**Crystals that contain zirconium and their calculated minimum direct gaps**

We used SIESTA 5.4.2 with WC to calculate the minimum direct gaps of 6 crystals that contain zirconium, and the table summarizes what came out. Each structure was first relaxed with LDA, and these calculations started from the result. The mean atomic mass needs no calculation, as it follows from the formula alone.

```
crystal             mean atomic mass (u)  minimum direct gap (eV)
ZrHf3O8 (P-4m2)                    62.89                    4.352
ZrHf3O8 (Pmm2)                     62.89                    4.463
ZrHf2TiO8 (Pmm2)                   52.01                    2.887
BaSrZr2O6 (P4/mmm)                 50.34                    3.447
ZrO2 (P2_1/c)                      41.07                    3.627
Zr2TiO6 (Immm)                     36.26                    1.907
```

ZrHf3O8 (Pmm2) stands out with the largest minimum direct gap, 4.463 eV, whereas the smallest value, 1.907 eV, is found for Zr2TiO6. The minimum direct gap tends to follow the mean atomic mass, being larger for most crystals whose mean atomic mass is higher.

ZrHf2TiO8 and ZrO2 run against this tendency. Although the mean atomic mass of ZrHf2TiO8 is higher, 52.01 u as against 41.07 u, its minimum direct gap (2.887 eV) is smaller than that of ZrO2 (3.627 eV). For the 3 crystals that contain hafnium, the mean minimum direct gap comes to 3.901 eV, and for the rest it comes to 2.994 eV.